**Values of surface energy and mean nearest-neighbour distance for films with (10-10) faces**

Calculated surface energy and mean nearest-neighbour distance are given here for 14 films with (10-10) faces. The method is SevenNet-l3i5, and the program is SevenNet 0.13.0.

| crystal | crystal structure | film | surface energy (J/m²) | mean nearest-neighbour distance (Å) |
|---|---|---|---|---|
| Sc(10-10) | hcp | 17.2 Å | 1.22 | 3.207 |
| Zr3Te2S(10-10) | R32 | 9.2 Å | 0.67 | 2.734 |
| Si5SnC6(10-10) | P31m | 9.5 Å | 2.41 | 1.861 |
| Ti2GaC(10-10) | P6_3/mmc | 13.2 Å | 2.05 | 2.257 |
| AlNi(10-10) | R-3m | 7.1 Å | 1.49 | 2.419 |
| Co(10-10) | hcp | 6.5 Å | 2.22 | 2.410 |
| PtRh(10-10) | R-3m | 5.5 Å | 1.36 | 2.642 |
| Cu(10-10) | hcp | 10.9 Å | 1.45 | 2.523 |
| RhPb(10-10) | P6/mmm | 13.1 Å | 0.73 | 2.753 |
| InAgO2(10-10) | R-3m | 3.9 Å | 1.14 | 2.045 |
| GaN(10-10) | wurtzite | 13.8 Å | 1.53 | 1.924 |
| Ni3W2Si(10-10) | P6_3/mmc | 8.2 Å | 3.20 | 2.420 |
| CdTe(10-10) | wurtzite | 8.1 Å | 0.16 | 2.803 |
| KAgBr2(10-10) | P-3m1 | 11.0 Å | 0.08 | 2.970 |

The mean nearest-neighbour distance ranges from 1.861 Å for Si5SnC6(10-10) to 3.207 Å for Sc(10-10). Crystals with a larger mean nearest-neighbour distance mostly have a lower surface energy. The rule has exceptions.

Compare Ni3W2Si(10-10) with InAgO2(10-10). The mean nearest-neighbour distance of Ni3W2Si(10-10) is larger: 2.420 Å against 2.045 Å. The surface energy of Ni3W2Si(10-10) is higher: 3.20 J/m² against 1.14 J/m². The crystals AlNi(10-10) and Ni3W2Si(10-10) have nearly the same mean nearest-neighbour distance, 2.419 Å and 2.420 Å. Their surface energy differs clearly, with 1.49 J/m² for AlNi(10-10) and 3.20 J/m² for Ni3W2Si(10-10).